The values in the following table are the Sommerfeld coefficient and maximum lasting d-shell moment of 11 crystals of four elements. I obtained them from PBEsol+DMFT calculations carried out in w2dynamics 1.1.5 on the bands of Quantum ESPRESSO 7.5. Before these calculations I relaxed the crystal structures with a different method, r2SCAN. DMFT describes the paramagnet at 600 K.

\begin{tabular}{lrr}
\hline
crystal & Sommerfeld coefficient γ (mJ/(K²·mol of atoms)) & max. lasting moment of a d shell (μB) \\
\hline
ZrTaMoSi6 (P2) & 0.801 & 0.016 \\
ZrTaNb2N4 (P3m1) & 0.468 & 0.031 \\
WMoSiGe3 (Amm2) & 0.302 & 0.041 \\
HfNbWC3 (P3m1) & 0.837 & 0.045 \\
NbWSiC (Pmm2) & 1.106 & 0.055 \\
Al3NiIrRu (P3m1) & 1.363 & 0.087 \\
HfTaV2Ge2 (P4mm) & 1.114 & 0.134 \\
TiVCN (R3m) & 1.223 & 0.188 \\
CaFePF (P4/nmm) & 1.692 & 0.273 \\
Sr2ZrNbO6 (I4/m) & 1.015 & 0.343 \\
Sr2LiRuO6 (I4/m) & 1.958 & 0.466 \\
\hline
\end{tabular}

- The Sommerfeld coefficient ranges from 0.302 mJ/(K²·mol of atoms) for WMoSiGe3 to 1.958 mJ/(K²·mol of atoms) for Sr2LiRuO6.
- A larger Sommerfeld coefficient mostly goes with a larger maximum lasting d-shell moment in this table.
- Compare Al3NiIrRu and Sr2ZrNbO6. Although the Sommerfeld coefficient of Al3NiIrRu (1.363 mJ/(K²·mol of atoms)) is larger than that of Sr2ZrNbO6 (1.015 mJ/(K²·mol of atoms)), the maximum lasting d-shell moment of Al3NiIrRu (0.087 μB) is smaller than that of Sr2ZrNbO6 (0.343 μB).
- I also find the tendency broken by ZrTaMoSi6 and WMoSiGe3. The Sommerfeld coefficient of ZrTaMoSi6 is larger, 0.801 mJ/(K²·mol of atoms) compared with 0.302 mJ/(K²·mol of atoms) for WMoSiGe3, but its maximum lasting d-shell moment is smaller, at 0.016 μB against 0.041 μB.
- Among the crystals that contain silicon, 3 in all, the Sommerfeld coefficient averages 0.736 mJ/(K²·mol of atoms). The remaining crystals average 1.209 mJ/(K²·mol of atoms).

Whether all of these crystals can actually be made is not something such calculations reveal, and some exist only on paper.